We calculated the surface energy and mean nearest-neighbour distance of 9 films with (10-10) faces with PET-OMAD-S, using UPET 0.3.1, and collect the results in the table below.

```
crystal            crystal structure    film  surface energy (J/m²)  mean nearest-neighbour distance (Å)
TaNbC2(10-10)                   R-3m   4.6 Å                    3.7                               2.0619
HfNbC2(10-10)                   R-3m   3.7 Å                    3.0                               2.1114
PdIr5(10-10)                   P-3m1   7.0 Å                    2.8                               2.6154
TaN(10-10)                     P-62m   7.5 Å                    2.5                               2.0707
GaN(10-10)                  wurtzite   8.3 Å                    1.7                               1.8763
Li2MgZnAg4(10-10)               R-3m   3.9 Å                    1.0                               2.5932
ZrTe(10-10)                NiAs type  12.8 Å                    0.7                               2.8334
AuSn(10-10)                NiAs type   7.5 Å                    0.7                               2.7658
Pb2SeS(10-10)                   R-3m   4.9 Å                    0.3                               2.7763
```

The mean nearest-neighbour distance ranges from 1.8763 Å for GaN(10-10) to 2.8334 Å for ZrTe(10-10). For the majority of entries, a crystal whose mean nearest-neighbour distance is larger than that of another has a lower surface energy.

This trend is not without exceptions. HfNbC2(10-10) has a larger mean nearest-neighbour distance than GaN(10-10) (2.1114 Å against 1.8763 Å), yet its surface energy is higher (3.0 J/m² against 1.7 J/m²). Although the mean nearest-neighbour distance is almost identical for PdIr5(10-10) (2.6154 Å) and Li2MgZnAg4(10-10) (2.5932 Å), the surface energy differs markedly, at 2.8 J/m² and 1.0 J/m², respectively.